This table covers 16 crystals that contain caesium. The columns give maximum atomic spin moment and band gap on the k-point mesh, calculated with r2SCAN using VASP 6.6.1. Before these calculations, the structures had been relaxed with PBE+U. Zero stands for any gap under 0.1 eV. No calculation was needed for the mean atomic mass. The formula gives it.

| crystal | structure | mean atomic mass (u) | max. spin moment of an atom (μB) | gap on the k-point mesh (eV) |
|---|---|---|---|---|
| Cs6VSiF14 | Cmmm | 51.93 | 1.0 | 0.82 |
| Cs2V4O9 | P4_2/m | 40.91 | 1.1 | 1.30 |
| CsNaVO3 | Cmcm | 42.47 | 1.1 | 1.32 |
| CsK2V8O17 | Cm | 31.81 | 1.7 | 0.00 |
| Cs4MgNi3F12 | R-3m | 48.00 | 1.8 | 3.02 |
| Cs2Co2Si2O7 | Pnn2 | 42.45 | 2.6 | 1.74 |
| CsNa2CoF5 | P4/mbm | 36.98 | 2.7 | 1.98 |
| Cs4CaCo3F12 | P1 | 48.82 | 2.8 | 1.84 |
| Cs2KCr2F9 | P6_3/mmc | 41.42 | 2.8 | 3.27 |
| CsSc2CrF10 | Pmma | 33.20 | 2.9 | 2.62 |
| Cs2KMn2O4 | Cmcm | 53.20 | 3.5 | 0.00 |
| CsRb2Fe2F7 | I4/mmm | 45.71 | 3.7 | 1.33 |
| CsMgMnF6 | Imma | 36.24 | 3.7 | 1.07 |
| Cs2KMn2F9 | P6_3/mmc | 41.84 | 3.8 | 0.16 |
| Cs4MnPd3F12 | R-3m | 56.69 | 4.4 | 1.33 |
| Cs2MnAs2O7 | Cc | 48.55 | 4.5 | 1.99 |

For the maximum atomic spin moment, Cs6VSiF14 marks the low end of the table and Cs2MnAs2O7 the high end. No clear pattern links the mean atomic mass to the maximum atomic spin moment in this set.